**Densities of crystals of space group P1 that contain selenium from calculation**

We calculated the densities of 8 crystals of space group P1 that contain selenium with PBE as implemented in VASP 6.6.1, and the table that follows reports the values obtained. The column giving the mean atomic mass is determined by the formula of each crystal rather than by the calculations.

| crystal | density (g/cm³) | mean atomic mass (u) |
|---|---|---|
| Zn4SeS3 | 4.304 | 54.58 |
| ZnCdSe4S2 | 3.911 | 69.72 |
| SnAs2Se | 5.101 | 86.88 |
| InSe | 4.787 | 96.90 |
| TiGeSe4 | 4.734 | 72.73 |
| Sn3Se2S | 5.408 | 91.02 |
| Pb3Te2Se | 7.842 | 159.30 |
| Be3TeSe2 | 4.515 | 52.10 |

As a rule, though not without exceptions, the crystals with a higher density are also those with a higher mean atomic mass. Not all crystals follow the trend, as Be3TeSe2 and ZnCdSe4S2 show. The density is higher for Be3TeSe2 (4.515 g/cm³ versus 3.911 g/cm³), but the mean atomic mass of Be3TeSe2, 52.10 u, is lower than that of ZnCdSe4S2, 69.72 u.

That ZnCdSe4S2 is less dense than Be3TeSe2 even though its atoms are heavier is explained by the room they occupy, with a volume per atom of 29.6 Å³ against 19.2 Å³. Density being mean atomic mass divided by volume per atom, the larger volume outweighs the greater mass. The density spans a range from 3.911 g/cm³ for ZnCdSe4S2 up to 7.842 g/cm³ for Pb3Te2Se.

Measured volumes are usually slightly smaller than those from PBE, so the densities computed here are likely slightly too low.